# A table of crystals of four elements with their volume per atom and Young's modulus

For this exercise, the volume per atom and Young's modulus of 9 crystals of four elements were calculated with PET-OMAD-S, using UPET 0.3.1, and collected in the table below.

| crystal | volume per atom (Å³) | Young's modulus (GPa) |
|---|---|---|
| Ga2In3As2P3 (Imm2) | 24.25 | 81.30 |
| MgCd2Se2S (Imm2) | 26.19 | 39.80 |
| LaYRu4Si4 (Cmmm) | 16.76 | 179.00 |
| LaYPt4Si4 (Cmmm) | 17.89 | 87.51 |
| Al3Ga2In2Sb7 (I-4m2) | 30.41 | 62.33 |
| Ga4InSb2As3 (Cm) | 25.98 | 74.00 |
| BeCd2HgS4 (Pm) | 21.68 | 59.46 |
| ZrHf3Ti2N6 (Pm) | 10.79 | 365.72 |
| AlIn3As2P2 (R3m) | 25.44 | 75.54 |

Of all entries, ZrHf3Ti2N6 had the highest Young's modulus (365.72 GPa) and MgCd2Se2S the lowest Young's modulus (39.80 GPa). Crystals with a larger volume per atom mostly had a lower Young's modulus, though the tendency was not strict. For Ga4InSb2As3 compared with BeCd2HgS4, the tendency was reversed. The volume per atom was 25.98 Å³ against 21.68 Å³, while the Young's modulus was 74.00 GPa against 59.46 GPa, so Ga4InSb2As3 had the larger volume per atom and still the higher Young's modulus.